Calculated density of states near the Fermi level, net spin moment per atom and work function for films with (010) faces

Below are the density of states near the Fermi level, net spin moment per atom and work function of 14 films with (010) faces. None of these numbers are measured. They come from PBE calculations done in SIESTA. All structures used here come from an earlier relaxation with PBEsol.

```
crystal,crystal structure,film,DOS within 0.2 eV of the Fermi level (states/eV per atom),net moment per atom (μB),work function (eV)
ScMnNi2P2(010),Pmc2_1,13.7 Å,0.66,0.512,2.715
AlCo3B2(010),–,"11 Å, Al at the surface",0.67,0.088,2.882
Co3B2C(010),–,"11 Å, C at the surface",0.64,0.061,4.063
MnMo(010),Cmmm,8.5 Å,1.08,0.810,4.234
NaMnH4(010),Cmmm,6.8 Å,0.20,0.476,4.336
Mn2Fe3Ni5B10(010),–,"7 Å, Mn at the surface",0.54,0.426,4.341
FeNiB2(010),–,"7 Å, Fe at the surface",0.55,0.338,4.466
CoNiCu(010),Imm2,5.3 Å,1.25,0.808,4.474
TiNbO4(010),Pnc2,7.0 Å,0.42,0.018,4.494
MnFeCo2(010),Imm2,6.0 Å,1.03,2.327,4.514
Fe5Ni(010),Cmmm,5.9 Å,0.90,2.306,4.657
Fe3Co2Ni5B10(010),–,"7 Å, Co at the surface",0.53,0.190,4.685
FeNi3B4(010),Amm2,7.1 Å,0.43,0.157,4.704
FeCo(010),–,"8 Å, Fe at the surface",0.87,2.242,4.748
```

In most cases, a crystal whose net spin moment per atom is larger also has a density of states near the Fermi level that is higher. The trend does not hold everywhere. NaMnH4(010) has a larger net spin moment per atom than Co3B2C(010) (0.476 μB vs. 0.061 μB), and still its density of states near the Fermi level (0.20 states/eV per atom) is lower than that of Co3B2C(010) (0.64 states/eV per atom). At the top end of the net spin moment per atom column sits MnFeCo2(010) with 2.327 μB. At the bottom end sits TiNbO4(010) with 0.018 μB.